# Films with (100) faces compared by electron affinity, ionisation energy and minimum direct gap

The table below gives the calculated electron affinity, ionisation energy and minimum direct gap of 14 films with (100) faces, obtained with PBEsol in VASP.

```
crystal          crystal structure                     film  electron affinity (eV)  ionisation energy (eV)  minimum direct gap (eV)
GeO2(100)                 P4_32_12                   10.0 Å                   5.279                    8.32                     3.05
AlInAsP(100)                Pmn2_1                    6.1 Å                   4.804                    5.43                     0.62
Al2Ga2InP5(100)               Imm2                    7.8 Å                   4.296                    5.33                     1.54
AlGa4AsP4(100)                Imm2                    7.8 Å                   4.246                    5.31                     1.56
LiHgTe(100)                   Pnma                    7.8 Å                   3.997                    4.79                     0.83
CdPb3Te4(100)                 C2/m                    7.3 Å                   3.922                    4.24                     0.68
AlIn2P3(100)                 I-4m2                    4.1 Å                   3.760                    5.50                     1.92
CsAg3S2(100)                  C2/m                   21.9 Å                   3.615                    4.01                     0.40
HfTiO4(100)                   C2/m                    5.1 Å                   3.309                    5.99                     2.90
Pb5Se3S2(100)               I4/mmm                    4.3 Å                   3.261                    4.82                     1.69
NaNO2(100)                    Imm2                    3.5 Å                   3.003                    5.80                     2.92
Sc3InN4(100)                I4/mmm                    4.5 Å                   2.617                    3.97                     1.35
Al2O3(100)                       –  12 Å, Al at the surface                   2.582                    6.96                     4.51
CsRbO2(100)                   Imm2                    4.2 Å                   0.894                    2.00                     1.10
```

On the whole, the ionisation energy is higher where the minimum direct gap is larger. Compare Sc3InN4(100) and AlInAsP(100): 1.35 eV against 0.62 eV for the minimum direct gap, but 3.97 eV against 5.43 eV for the ionisation energy, so the ionisation energy of Sc3InN4(100) is lower despite its larger minimum direct gap. A second case of this kind involves Pb5Se3S2(100) and Al2Ga2InP5(100): with a minimum direct gap of 1.69 eV against 1.54 eV, Pb5Se3S2(100) has the larger minimum direct gap of the two, but an ionisation energy of 4.82 eV, which is lower than the 5.33 eV found for Al2Ga2InP5(100). Splitting the table, the 5 crystals that contain oxygen give a mean minimum direct gap of 2.90 eV, the remainder 1.18 eV. Al2O3(100) has the largest minimum direct gap in the table (4.51 eV), and CsAg3S2(100) the smallest minimum direct gap (0.40 eV).